Calculated effective electron mass and effective hole mass of crystals that contain phosphorus

A table of 17 crystals that contain phosphorus is given below, with the effective electron mass and effective hole mass of each. These quantities were computed with LDA, and SIESTA was used for the calculations. The crystal structures used here had been relaxed beforehand with a different method, r2SCAN.

| crystal | structure | electron mass (mₑ) | hole mass (mₑ) |
|---|---|---|---|
| Ga5InP6 | P3m1 | 0.165 | 0.25 |
| K3PCl6 | Fm-3m | 0.592 | 1.30 |
| AlGaIn2P4 | R3m | 0.108 | 0.20 |
| GaInP2 | Amm2 | 0.069 | 0.15 |
| AlGa4In3P8 | Pm | 0.112 | 0.20 |
| AlGaInP3 | P6_3mc | 0.118 | 0.27 |
| MgCdSi2P4 | I-4 | 0.410 | 0.34 |
| Ga5As4P | R3m | 0.034 | 0.08 |
| MgCdSi2As2P2 | C2 | 0.446 | 0.27 |
| Ba2Sr2P2O | I4/mmm | 0.189 | 0.27 |
| Al2In6AsP7 | P3m1 | 0.076 | 0.19 |
| Si2PN3 | P2_1 | 0.542 | 0.74 |
| Ga4In4As3P5 | Amm2 | 0.036 | 0.08 |
| Ga6As5P | P3m1 | 0.038 | 0.09 |
| AlIn5As2P4 | P3m1 | 0.039 | 0.11 |
| Si2BP | I-42d | 0.306 | 0.30 |
| Al2B3P2N3 | Cm | 0.427 | 0.45 |

For the 8 crystals that contain gallium, the effective hole mass averages 0.17 mₑ. The remaining crystals average 0.44 mₑ. As a rule, crystals with a larger effective hole mass are seen to have a larger effective electron mass as well, although there are exceptions. The trend does not hold everywhere. Compared with MgCdSi2As2P2, MgCdSi2P4 has a larger effective hole mass (0.34 mₑ against 0.27 mₑ), but its effective electron mass is smaller (0.410 mₑ against 0.446 mₑ).